**Table of ionisation energy, electron affinity and band gap for films with (110) faces**

This table covers 14 films with (110) faces. Its columns give the ionisation energy, electron affinity and band gap. The numbers come from LDA calculations run in CP2K.

```
crystal       crystal structure                    film  ionisation energy (eV)  electron affinity (eV)  band gap (eV)
TiSnS4(110)                   –   8 Å, S at the surface                    6.20                   5.643            0.6
ZnO(110)            zinc blende                  11.3 Å                    6.28                   5.188            1.1
GaP(110)            zinc blende                   3.9 Å                    5.70                   3.979            1.7
AlN(110)            zinc blende                   4.7 Å                    5.34                   3.611            1.7
ZnGeAs2(110)                  –  8 Å, As at the surface                    4.94                   4.565            0.4
ScAsO4(110)            I4_1/amd                   7.1 Å                    8.01                   4.725            3.3
MgO(110)              rock salt                   8.8 Å                    4.75                   2.901            1.8
TiO2(110)                rutile                   6.5 Å                    7.83                   5.510            2.3
Pb5SeS4(110)             I4/mmm                   8.8 Å                    4.61                   3.891            0.7
SiC(110)            zinc blende         6.2 Å, H-capped                    5.16                   2.665            2.5
Cd2SeS(110)              P4/mmm                   5.5 Å                    5.41                   4.909            0.5
BP(110)             zinc blende                  14.4 Å                    5.65                   5.377            0.3
Sn(110)                 diamond         9.2 Å, H-capped                    4.51                   3.698            0.8
In2SbAs(110)              I-42d                   8.9 Å                    4.83                   4.049            0.8
```

Now compare the ionisation energy with the electron affinity. Crystals with a higher ionisation energy mostly have a larger electron affinity as well. This is a tendency, not a strict rule. Here is one exception. The ionisation energy of SiC(110) is 5.16 eV, and that of Pb5SeS4(110) is 4.61 eV. So SiC(110) has the higher ionisation energy. But the electron affinity of SiC(110) is smaller: 2.665 eV, compared with 3.891 eV for Pb5SeS4(110). The same kind of exception appears with AlN(110) and In2SbAs(110). With 5.34 eV, AlN(110) has the higher ionisation energy of the two, since In2SbAs(110) has 4.83 eV. Its electron affinity, however, is smaller. It is 3.611 eV for AlN(110) and 4.049 eV for In2SbAs(110). A similar ionisation energy does not mean a similar electron affinity. GaP(110) has 5.70 eV and BP(110) has 5.65 eV. Yet their electron affinity values are 3.979 eV and 5.377 eV.